# Calculated density of states near the Fermi level, mean nearest-neighbour distance and density for crystals that contain tantalum

This table covers 8 crystals that contain tantalum. Its columns give the density of states near the Fermi level, mean nearest-neighbour distance and density. The numbers come from PBEsol calculations run in GPAW.

| crystal | structure | DOS within 0.2 eV of the Fermi level (states/eV per atom) | mean nearest-neighbour distance (Å) | density (g/cm³) |
|---|---|---|---|---|
| TaInSe4 | Cmmm | 0.21 | 2.57 | 6.67 |
| TiTaSi4 | F222 | 0.26 | 2.54 | 6.69 |
| TaSiGe | P4/mmm | 0.27 | 2.71 | 10.27 |
| TaNb3Mo2 | P-3m1 | 0.85 | 2.75 | 10.83 |
| TiTaWC3 | I4mm | 0.31 | 2.13 | 11.95 |
| HfTaMoC3 | P3m1 | 0.40 | 2.21 | 12.29 |
| TiTa3Mo4 | Cmm2 | 0.91 | 2.70 | 12.48 |
| Ta2B | CdI2 type | 0.71 | 2.24 | 14.43 |

The density of states near the Fermi level is highest for TiTa3Mo4. Its value is 0.91 states/eV per atom. The density of states near the Fermi level is lowest for TaInSe4. Its value is 0.21 states/eV per atom. A pattern appears when we sort by density. As the density becomes higher, the density of states near the Fermi level mostly becomes higher. Some crystals may break the pattern. Not every crystal follows this trend. Compare HfTaMoC3 with TaNb3Mo2. HfTaMoC3 has the higher density of the two, 12.29 g/cm³ against 10.83 g/cm³. Yet its density of states near the Fermi level is lower, 0.40 states/eV per atom against 0.85 states/eV per atom.